### Crystals that contain zirconium: volumes per atom

Calculated values (r2SCAN, the unnamed code) of the volumes per atom for 12 crystals that contain zirconium follow. No calculation lies behind the mean atomic mass. The formula fixes it.

| crystal | structure | mean atomic mass (u) | volume per atom (Å³) |
|---|---|---|---|
| ZrIr3 | P6_3/mmc | 166.97 | 15.585 |
| ZrCr2N3 | I4/mmm | 39.54 | 10.247 |
| ZrTiO4 | I4_1/a | 33.85 | 10.755 |
| ZrHfTiAlN | Amm2 | 71.71 | 16.003 |
| ZrIr6Si3Ge3 | P-6m2 | 118.98 | 15.303 |
| ZrNi6Si4 | P-6m2 | 50.52 | 12.028 |
| Zr4TiO10 | Immm | 38.18 | 10.637 |
| Zr3S | R-3c | 76.43 | 21.819 |
| ZrHf2O6 | P-3m1 | 60.47 | 10.852 |
| ZrP | P6_3/mmc | 61.10 | 18.716 |
| Zr3NbO8 | I4/mmm | 41.21 | 10.810 |
| Zr2TiSiO8 | Cmm2 | 32.20 | 10.875 |

On the whole, sorting by mean atomic mass also sorts by volume per atom, with some departures. An exception: ZrCr2N3, with mean atomic mass 39.54 u, has a volume per atom of 10.247 Å³, while Zr2TiSiO8, with mean atomic mass 32.20 u, has 10.875 Å³. So ZrCr2N3 has the higher mean atomic mass, but its volume per atom is smaller. One more exception: for ZrIr6Si3Ge3 the mean atomic mass is higher than for ZrP, 118.98 u compared with 61.10 u, but the volume per atom is smaller, 15.303 Å³ compared with 18.716 Å³.